Crystals of three elements: elastic constant C12, Debye temperature, Young's modulus and elastic constant C44

Below are the elastic constant C12, Debye temperature, Young's modulus and elastic constant C44 of 15 crystals of three elements. None of these values is measured: each was calculated with HSE06, using VASP.

\begin{tabular}{lrrrr}
\hline
crystal & C12 (GPa) & elastic Debye temperature (K) & Young's modulus (GPa) & C44 (GPa) \\
\hline
B2SbAs (P-4m2) & 23.1 & 574.51 & 258.44 & 129.5 \\
LaAlO3 (R-3c) & 160.3 & 589.51 & 260.26 & 115.2 \\
NbCoGe (half-Heusler) & 127.1 & 499.74 & 290.79 & 113.1 \\
TiIrSb (half-Heusler) & 125.7 & 337.62 & 201.84 & 81.9 \\
MgSiP2 (I-42d) & 55.7 & 494.15 & 98.94 & 56.7 \\
YBiO3 (P-3m1) & 141.0 & 293.56 & 99.67 & 53.1 \\
Ga2SiS (I-42d) & 57.5 & 385.42 & 101.88 & 50.5 \\
MgPbP2 (I-42d) & 44.7 & 266.82 & 68.54 & 36.9 \\
CdSiSb2 (I-42d) & 38.5 & 242.37 & 69.83 & 36.2 \\
MgSnAs2 (I-42d) & 42.0 & 265.39 & 66.46 & 35.6 \\
AlAgTe2 (I-42d) & 36.4 & 196.81 & 47.65 & 24.3 \\
MgCdTe2 (P-4m2) & 22.1 & 177.37 & 37.66 & 19.4 \\
AgGaS2 (P3m1) & 71.4 & 238.03 & 52.31 & 17.9 \\
CsZnAs (P-6m2) & 27.2 & 221.64 & 53.89 & 13.1 \\
CsZnSb (P-6m2) & 20.7 & 187.26 & 42.03 & 10.4 \\
\hline
\end{tabular}

NbCoGe has the highest Young's modulus in the table, at 290.79 GPa, whereas the lowest Young's modulus belongs to MgCdTe2, at 37.66 GPa. On the whole, the Young's modulus is higher where the Debye temperature is higher.

Compare MgSiP2 with TiIrSb: MgSiP2 has the higher Debye temperature (494.15 K against 337.62 K) but the lower Young's modulus (98.94 GPa against 201.84 GPa). Compare NbCoGe and MgSiP2. Their Debye temperatures are close, 499.74 K and 494.15 K, yet their Young's moduli are not: 290.79 GPa for NbCoGe against 98.94 GPa for MgSiP2.